Listed below are 8 point defects in crystals that contain arsenic. For each, the outward shift of the neighbours and maximum shift of a host atom were calculated with PBE, using VASP.

| crystal | crystal structure | defect | mean outward shift of neighbours (Å) | max. shift of a host atom (Å) |
|---|---|---|---|---|
| Al5GaAs6 | Pmm2 | As-on-Al antisite (site 1 of 3), cell of 24 atoms | 0.136 | 0.1 |
| Al3GaAs3P | R3m | As vacancy (site 2 of 3), cell of 31 atoms | -0.178 | 0.4 |
| In8As7P | R3 | P-on-As antisite (site 2 of 3), cell of 32 atoms | -0.070 | 0.1 |
| Ga5As3P2 | R3m | As vacancy (site 2 of 3), cell of 29 atoms | -0.250 | 0.4 |
| GaIn2As2P | P3m1 | Ga-on-In antisite (next to 4 As), cell of 24 atoms | -0.124 | 0.2 |
| Al4SbAsP2 | R3m | As-on-Al antisite (next to 4 P), cell of 32 atoms | 0.109 | 0.1 |
| Ga3InSb2As2 | Pm | As vacancy (next to 3 Ga and 1 In), cell of 31 atoms | -0.187 | 1.4 |
| Ga3In3AsP5 | P3m1 | As-on-Ga antisite (site 1 of 3), cell of 36 atoms | 0.109 | 0.2 |

The outward shift of the neighbours mostly falls as the maximum shift of a host atom rises. Crystals with a larger maximum shift of a host atom usually show a smaller outward shift of the neighbours. The As-on-Ga antisite in Ga3In3AsP5 and the P-on-As antisite in In8As7P form an exception. The maximum shift of a host atom of the As-on-Ga antisite in Ga3In3AsP5 is 0.2 Å, against 0.1 Å for the P-on-As antisite in In8As7P. The outward shift of the neighbours of the As-on-Ga antisite in Ga3In3AsP5 is 0.109 Å, which is larger than the -0.070 Å of the P-on-As antisite in In8As7P. The largest value of the outward shift of the neighbours is 0.136 Å, for the As-on-Al antisite in Al5GaAs6. The smallest is -0.250 Å, for the As vacancy in Ga5As3P2.